### Table of band gaps: crystals that contain calcium

G0W0@PBE calculations in VASP 6.6.1 gave the band gaps listed here for 10 crystals that contain calcium. Structures: relaxed with PBE before these calculations. The mean atomic mass is not a calculated result but follows from the formula.

| crystal | structure | mean atomic mass (u) | band gap (eV) |
|---|---|---|---|
| KCaCO3F | P-6m2 | 22.60 | 6.877 |
| CaHClO | P6_3mc | 23.13 | 7.732 |
| CaF2 | fluorite | 26.02 | 10.318 |
| CaZnF4 | P4/mmm | 30.24 | 7.185 |
| CaZnO2 | P3m1 | 34.36 | 2.841 |
| CaCdF4 | P4/mmm | 38.08 | 6.899 |
| Ca2TaAlO6 | P4/mmm | 38.41 | 3.305 |
| Sr2CaMoO6 | Fm-3m | 40.73 | 3.444 |
| BaCaYTaO6 | F-43m | 54.33 | 4.917 |
| CaHfS3 | R32 | 62.95 | 2.815 |

The largest band gap belongs to CaF2 (10.318 eV), the smallest to CaHfS3 (2.815 eV). Crystals with a larger band gap mostly have a lower mean atomic mass. Compare BaCaYTaO6 and CaZnO2: the band gap is 4.917 eV against 2.841 eV, so larger for BaCaYTaO6, but the mean atomic mass of BaCaYTaO6, 54.33 u, is higher than the 34.36 u of CaZnO2.